## The transverse speed of sound, longitudinal speed of sound and shear modulus of crystals that contain germanium

The table covers 11 crystals that contain germanium. For each one it lists the transverse speed of sound, longitudinal speed of sound and shear modulus, as calculated in the unnamed plane-wave code with PBEsol.

```
crystal,structure,transverse speed of sound (km/s),longitudinal speed of sound (km/s),shear modulus (GPa)
TiNbSiGe,Cmm2,3.22,6.08,67
ZrNiGe,half-Heusler,3.40,5.97,87
Ga2Ni9Ge,P-3m1,3.09,5.94,89
ZrTiGe,Cmcm,3.19,5.80,67
TiRuGe,P4/nmm,2.52,5.22,49
HfTiGe2,P-6m2,2.58,4.79,60
TiSi2GeO8,C2,3.00,3.93,23
Ge2TeSe,Pm,2.24,3.76,30
GeTe,R3m,2.31,3.71,34
RbGe2AsBr2,P-6m2,1.87,3.51,17
Cs2GePbCl6,Fm-3m,1.76,3.33,12
```

On the whole, longitudinal speed of sound and shear modulus move in the same direction here. Crystals with a higher longitudinal speed of sound mostly show a higher shear modulus. TiNbSiGe and Ga2Ni9Ge run against this: TiNbSiGe has the higher longitudinal speed of sound (6.08 km/s against 5.94 km/s), yet its shear modulus is lower (67 GPa against 89 GPa). If we sort the table by shear modulus, Ga2Ni9Ge comes out on top with 89 GPa and Cs2GePbCl6 at the bottom with 12 GPa.